Calculated with MACE-MPA-0 in MACE: formation energy, maximum zone-centre phonon frequency without LO shift, volume per atom and minimum optical phonon frequency of 8 crystals of space group Pm.

| crystal | formation energy (eV/atom) | max. phonon at Γ, no LO shift (cm⁻¹) | volume per atom (Å³) | min. optical phonon at Γ (cm⁻¹) |
|---|---|---|---|---|
| Al3Ga2InN6 | -0.8608 | 746.4 | 11.8 | 96.5 |
| Pd3RuSi2Ge2 | -0.4934 | 316.2 | 15.3 | 86.7 |
| Fe3Ni3AsP2 | -0.3900 | 370.6 | 11.4 | 81.6 |
| Ti3PdSi4 | -0.5884 | 369.2 | 14.8 | 75.9 |
| ZrHfTa2O8 | -3.1442 | 583.3 | 11.1 | 67.5 |
| TaPt4MoSi6 | -0.6151 | 355.1 | 15.1 | 43.6 |
| Ga3In3Sb2As4 | -0.2015 | 231.5 | 28.8 | 36.6 |
| NaLiMn2Te4 | -0.3617 | 223.8 | 30.1 | -27.3 |

Sorting by formation energy brings out an inverse trend. A higher formation energy generally means a lower maximum zone-centre phonon frequency without LO shift. The tendency does not always hold. For Fe3Ni3AsP2, the formation energy is higher than for TaPt4MoSi6 (-0.3900 eV/atom against -0.6151 eV/atom), and still its maximum zone-centre phonon frequency without LO shift is higher (370.6 cm⁻¹ against 355.1 cm⁻¹). Ga3In3Sb2As4 has the highest formation energy in the table, -0.2015 eV/atom. ZrHfTa2O8 has the lowest, -3.1442 eV/atom.

Phonon frequencies below zero in the table are imaginary ones. Their presence means that this form of the structure is not stable.